**Calculated minimum optical phonon frequency and density of crystals of space group F-43m**

This table covers 13 crystals of space group F-43m. For each it gives minimum optical phonon frequency and density, as calculated with r2SCAN using GPAW.

```
crystal,min. optical phonon at Γ (cm⁻¹),density (g/cm³)
Li2MgCd,158,3.245
Li2AlRu,251,4.437
Li2AlRh,227,4.476
Li2AgSn,121,5.673
LiMgAgSn,113,5.722
Li2InPd,136,6.048
LiMgPdSn,126,6.293
Li2CuPb,121,7.207
ZnCd2Ge,32,7.614
Li2AuSn,112,7.991
AlCuAgPd,133,8.807
Cu2AgSb,28,8.887
LiInPtSn,90,9.976
```

Most pairs of crystals follow one pattern. The one with the higher minimum optical phonon frequency has the lower density. Compare AlCuAgPd and LiMgAgSn. The minimum optical phonon frequency is higher for AlCuAgPd (133 cm⁻¹) than for LiMgAgSn (113 cm⁻¹). The density is higher for AlCuAgPd (8.807 g/cm³) than for LiMgAgSn (5.722 g/cm³). Averaged over the 10 crystals that contain lithium, the density is 6.107 g/cm³. For the others it is 8.436 g/cm³.